Crystals that contain niobium: density of states near the Fermi level and volume per atom

For 6 crystals that contain niobium, the density of states near the Fermi level and volume per atom were calculated with r2SCAN, using VASP, and are given below. The column of mean atomic mass was derived from the formulas alone.

```
crystal	DOS within 0.2 eV of the Fermi level (states/eV per atom)	volume per atom (Å³)	mean atomic mass (u)
ZrNbW2C4 (C2/m)	0.246	11.2	75.0
NbAlRu2 (P4/mmm)	0.281	14.7	80.5
Hf4NbN5 (R-3m)	0.293	11.3	87.7
TiTa2NbC4 (P2/m)	0.328	11.0	68.8
Nb6AuPt (Pm-3)	1.151	17.5	118.7
NbCo4Mo (F-43m)	1.722	12.1	70.8
```

Of the crystals in the table, Nb6AuPt had the largest volume per atom, at 17.5 Å³, and TiTa2NbC4 the smallest, at 11.0 Å³. In most cases, a larger volume per atom went with a higher mean atomic mass. The tendency did not hold for NbAlRu2 and Hf4NbN5. NbAlRu2 had a volume per atom of 14.7 Å³ and a mean atomic mass of 80.5 u, while Hf4NbN5 had 11.3 Å³ and 87.7 u, so the larger volume per atom came with the lower mean atomic mass.